# Table of minimum direct gaps for crystals that contain gallium

For 9 crystals that contain gallium, the minimum direct gaps were calculated with G0W0@PBE, using VASP, and are listed below. The crystal structures were relaxed beforehand with PBEsol. Unlike the other columns, the mean atomic mass comes directly from the formula.

\begin{tabular}{lrrr}
\hline
crystal & structure & mean atomic mass (u) & minimum direct gap (eV) \\
\hline
Ga4SbAs2P & Pmm2 & 73 & 1.0 \\
Ga3SbP2 & I-4m2 & 65 & 1.2 \\
Ga5InAs3P3 & Cm & 65 & 1.4 \\
Al3GaSb2As2 & P-4m2 & 68 & 1.5 \\
AlGaAsP & Pmm2 & 51 & 2.1 \\
AlGa2P3 & P3m1 & 43 & 2.8 \\
YGaN2 & R-3m & 47 & 2.8 \\
Al2GaN3 & P3m1 & 28 & 4.4 \\
ScGa2InO6 & R3 & 40 & 4.5 \\
\hline
\end{tabular}

Across the table, the mean atomic mass mostly decreases as the minimum direct gap increases. The tendency does not hold for Al3GaSb2As2 compared with Ga3SbP2. Although the minimum direct gap of Al3GaSb2As2 is larger, at 1.5 eV against 1.2 eV, its mean atomic mass of 68 u is higher than the 65 u of Ga3SbP2.

A mean minimum direct gap of 1.2 eV is found for the 3 crystals that contain antimony, compared with 3.0 eV for the rest. The minimum direct gap is largest for ScGa2InO6, at 4.5 eV, and smallest for Ga4SbAs2P, at 1.0 eV.